## Calculated defect formation energy and maximum shift of a host atom of point defects in crystals that contain selenium

This table holds defect formation energy and maximum shift of a host atom of 11 point defects in crystals that contain selenium, all worked out by calculation in GPAW with PBEsol.

```
crystal,crystal structure,defect,defect formation energy (eV),max. shift of a host atom (Å)
ZrHfSe4,I-4m2,"Zr vacancy, cell of 29 atoms",6.166,0.16
GaSe,–,"Ga-on-Se antisite, sheet, cell of 32 atoms",4.051,0.83
Zn2InCuSe4,I-42m,"In vacancy, cell of 31 atoms",3.052,0.21
Al2CdSe4,I-4,"Cd interstitial, cell of 36 atoms",2.887,0.34
Ta2Se5,Pbam,"Ta interstitial, cell of 29 atoms",1.951,0.49
CdSe2,Pa-3,"Se-on-Cd antisite, cell of 24 atoms",1.690,0.03
NaPdPSe4,I4/mcm,"P-on-Pd antisite, cell of 28 atoms",1.567,0.09
GeSeS,–,"Se-on-Ge antisite, sheet, cell of 36 atoms",1.022,0.11
CuSe2,Pa-3,"Cu vacancy, cell of 23 atoms",0.538,0.05
Ge3Sn3TeSe5,P3m1,"Ge-on-Sn antisite (site 2 of 3), cell of 36 atoms",0.362,0.13
Ga2SeS,–,"S-on-Se antisite, sheet, cell of 32 atoms",-0.218,0.04
```

The maximum shift of a host atom ranges from 0.03 Å for the Se-on-Cd antisite in CdSe2 to 0.83 Å for the Ga-on-Se antisite in GaSe. On the whole, the maximum shift of a host atom is larger where the defect formation energy is higher. The Se-on-Cd antisite in CdSe2 goes against this. Its defect formation energy is higher than that of the Ge-on-Sn antisite in Ge3Sn3TeSe5 (1.690 eV against 0.362 eV), yet its maximum shift of a host atom is smaller (0.03 Å against 0.13 Å). The same holds for the Zr vacancy in ZrHfSe4 compared with the Ta interstitial in Ta2Se5. The defect formation energy of the Zr vacancy in ZrHfSe4, 6.166 eV, is higher than the 1.951 eV of the Ta interstitial in Ta2Se5, yet its maximum shift of a host atom, 0.16 Å, is smaller than 0.49 Å. All defects are taken as neutral, with energies referred to the pure elements as the source and sink of atoms.